# Films with (100) faces and their density of states near the Fermi level and work function

This page gathers density of states near the Fermi level and work function for 6 films with (100) faces. None of these numbers are measured. They come from SCAN+rVV10 calculations run in VASP. The geometries come from an earlier relaxation with r2SCAN.

```
crystal        crystal structure    film  DOS within 0.2 eV of the Fermi level (states/eV per atom)  work function (eV)
In3SbTe2(100)               Immm   6.5 Å                                                        0.5                 4.5
WP2(100)                    C2/m  11.1 Å                                                        0.4                 4.8
YPd2Ge2(100)              I4/mmm   8.4 Å                                                        0.5                 4.4
Cd2TeSe(100)              P4/nmm   6.2 Å                                                        0.3                 5.0
Ba2IrO4(100)              I4/mmm   4.0 Å                                                        0.7                 2.7
CaNiGe(100)               P4/nmm   6.2 Å                                                        0.6                 3.2
```

Among these crystals, Cd2TeSe(100) has the largest work function (5.0 eV) and Ba2IrO4(100) the smallest (2.7 eV). If you compare pairs of crystals, the one with the larger work function mostly has the lower density of states near the Fermi level.